**Films with (010) faces: maximum atomic spin moment and ionisation energy**

The table below lists the maximum atomic spin moment and ionisation energy of 6 films with (010) faces, which we calculate with r2SCAN in the unnamed plane-wave code.

| crystal | crystal structure | film | max. spin moment of an atom (μB) | ionisation energy (eV) |
|---|---|---|---|---|
| Sr2FeO3(010) | Immm | 7.6 Å | 3.4 | 2.2 |
| LiCoF4(010) | P2_1/c | 9.6 Å | 3.1 | 8.4 |
| CrIn2TeO8(010) | Cmmm | 10.3 Å | 1.9 | 6.7 |
| NiWO4(010) | P2/c | 5.6 Å | 1.7 | 7.9 |
| Ba3IrO6(010) | – | 12 Å, O at the surface | 1.3 | 3.9 |
| MgVO3(010) | Cmcm | 10.1 Å | 0.8 | 5.2 |

In this table, the ionisation energy does not follow the maximum atomic spin moment in any clear way. The ionisation energy ranges from 2.2 eV for Sr2FeO3(010) to 8.4 eV for LiCoF4(010).